# Sheets that contain zirconium compared by ionisation energy and electron affinity

The values in the following table, the ionisation energy and electron affinity of 6 sheets that contain zirconium, were obtained from LDA calculations in VASP. All structures had been relaxed with r2SCAN+D3(BJ) before the properties were calculated with a different method.

| crystal | form | ionisation energy (eV) | electron affinity (eV) |
|---|---|---|---|
| Zr2Hf3S10 | 2 layers | 6.5 | 5.53 |
| ZrSn2S6 | single layer | 6.8 | 5.94 |
| Zr3Se2S4 | 2 layers | 6.3 | 5.54 |
| ZrHf2TiS8 | 3 layers | 6.4 | 5.86 |
| ZrSnS4 | 3 layers | 6.7 | 6.65 |
| ZrHf3Se3S5 | single layer | 6.1 | 5.47 |

The ionisation energy and the electron affinity largely go together: a higher ionisation energy usually comes with a larger electron affinity. One exception is Zr2Hf3S10, which has a higher ionisation energy than Zr3Se2S4 (6.5 eV against 6.3 eV) but a smaller electron affinity (5.53 eV against 5.54 eV). A mean ionisation energy of 6.3 eV belongs to the 3 crystals that contain hafnium, and one of 6.6 eV to all the others. Of the crystals in the table, ZrSn2S6 has the highest ionisation energy, at 6.8 eV, while ZrHf3Se3S5 has the lowest, at 6.1 eV.